Using PBEsol in FLEUR, we calculate the net spin moment per atom and Fermi velocity for each of 8 crystals that contain cobalt. The table shows the values.

```
crystal  structure  net moment per atom (μB)  mean Fermi velocity (×10⁵ m/s)
CoF3     ReO3 type                      0.76                           2.116
CoPb     CsCl type                      0.49                           3.948
MnCo2Si    Heusler                      1.25                           5.160
Co3Ru         R-3m                      1.05                           3.115
CoIr          R-3m                      0.72                           4.009
Co2CuPt         Cm                      0.90                           2.590
FeCoPd        P3m1                      1.56                           2.424
Al2CoRh       C2/m                      0.16                           3.680
```

For these crystals, the net spin moment per atom tells us little about the Fermi velocity: the two show no clear relation. Al2CoRh gives the smallest net spin moment per atom we find in this table, 0.16 μB, while FeCoPd gives the largest net spin moment per atom, 1.56 μB.